Crystals of space group C2/m and their formation energy and band gap

The table lists the formation energy and band gap of 12 crystals of space group C2/m, as calculated with optPBE-vdW in VASP.

| crystal | formation energy (eV/atom) | band gap (eV) |
|---|---|---|
| Y2AlCu3O6 | −2.45 | 2.304 |
| LaScAu2O4 | −2.36 | 2.405 |
| YAl2Cu3O6 | −2.33 | 1.941 |
| Sc2InCu3O6 | −2.14 | 1.737 |
| LaAlAu2O4 | −2.08 | 1.383 |
| SrCa2Te3 | −1.76 | 1.704 |
| GeO2 | −1.75 | 1.864 |
| LaGaAu2O4 | −1.73 | 0.966 |
| LaInAu2O4 | −1.72 | 1.274 |
| Mg2TaN3 | −1.28 | 1.190 |
| CoGe | −0.17 | 0.000 |
| IrGe | −0.17 | 0.000 |

A general tendency is observed for the band gap to fall as the formation energy rises. One departure is seen for GeO2, whose formation energy of −1.75 eV/atom is higher than the −2.08 eV/atom of LaAlAu2O4, while its band gap of 1.864 eV is larger than the 1.383 eV of LaAlAu2O4.